The table lists the bulk modulus, mean nearest-neighbour distance, elastic constant C13 and Poisson's ratio of 11 crystals that contain antimony, calculated with LDA in CP2K 2026.2.

```
crystal      structure  bulk modulus (GPa)  mean nearest-neighbour distance (Å)  C13 (GPa)  Poisson's ratio
GaBSbP            P3m1               95.89                                 2.13       27.0           0.2063
GaIn2SbP2         P3m1               65.03                                 2.48       34.7           0.2783
AlGaSbAs           R3m               64.13                                 2.49       31.4           0.2518
SnSb2Te2Se2       R-3m               58.20                                 2.94       48.8           0.3256
SbAsSe3            R3m               49.83                                 2.72       31.0           0.2314
GaIn2Sb3          P3m1               48.75                                 2.71       27.8           0.2815
GeSb2Te2Se2        R3m               46.34                                 2.84       30.1           0.2312
BiSbTe2Se          R3m               45.28                                 2.98       31.7           0.2480
Sb2S3            P-3m1               42.79                                 2.69       23.4           0.2998
Rb2Ca2SbAs        P4mm               22.73                                 3.15       16.2           0.2856
SbI3             P-31m               13.11                                 3.01        5.9           0.2802
```

Across the table, the bulk modulus spans from 13.11 GPa for SbI3 up to 95.89 GPa for GaBSbP. There is a tendency for the bulk modulus to be lower where the mean nearest-neighbour distance is larger. The tendency does not hold for SnSb2Te2Se2 and Sb2S3. Although SnSb2Te2Se2 has a larger mean nearest-neighbour distance, 2.94 Å compared with 2.69 Å, its bulk modulus of 58.20 GPa is higher than the 42.79 GPa of Sb2S3.

Whether all of these crystals can be made is not settled by such calculations. Some of them exist only on paper.